# Computed distance to the site's neighbours, substitution energy, density of states near the Fermi level and change in volume per atom of selected point defects in crystals that contain niobium

This table contains calculated values of distance to the site's neighbours, substitution energy, density of states near the Fermi level and change in volume per atom for 8 point defects in crystals that contain niobium. All calculations were done in VASP using r2SCAN.

```
crystal,crystal structure,defect,mean distance to neighbours (Å),substitution energy (eV),DOS within 0.4 eV of the Fermi level (states/eV per atom),change in volume (%)
Nb2CN,P-6m2,"Cl-doped, cell of 48 atoms",2.379,0.4,0.432,1.456
Ta2NbN3,P-6,"Zr-doped, cell of 36 atoms",2.104,-0.8,0.090,0.520
HfTa2Nb3N6,Amm2,"Pb-doped, cell of 24 atoms",2.452,6.1,0.278,4.006
TaNbCN,R-3m,"Bi-doped, cell of 32 atoms",2.365,7.0,0.286,2.823
Nb4N5,I4/m,"P-doped, cell of 36 atoms",2.416,3.1,0.240,2.345
Zr2TaNb5N5,Pmm2,"Sb-doped, cell of 26 atoms",2.457,4.2,0.460,2.693
Nb3Bi,Pm-3n,"Pb-doped, cell of 32 atoms",2.994,0.2,0.702,0.021
TiNbAl2Ru4,P4/mmm,"Zn-doped, cell of 32 atoms",2.655,1.9,0.648,0.005
```

There is a tendency for the density of states near the Fermi level to be higher in crystals whose distance to the site's neighbours is larger. One exception is Pb-doped HfTa2Nb3N6. Its distance to the site's neighbours is larger than that of Cl-doped Nb2CN (2.452 Å against 2.379 Å), but its density of states near the Fermi level, 0.278 states/eV per atom, is lower than that of Cl-doped Nb2CN, 0.432 states/eV per atom. With 0.702 states/eV per atom, Pb-doped Nb3Bi has the highest density of states near the Fermi level in the table, while Zr-doped Ta2NbN3 has the lowest, 0.090 states/eV per atom. The 4 crystals that contain tantalum have a mean density of states near the Fermi level of 0.279 states/eV per atom. For the others, the mean is 0.505 states/eV per atom.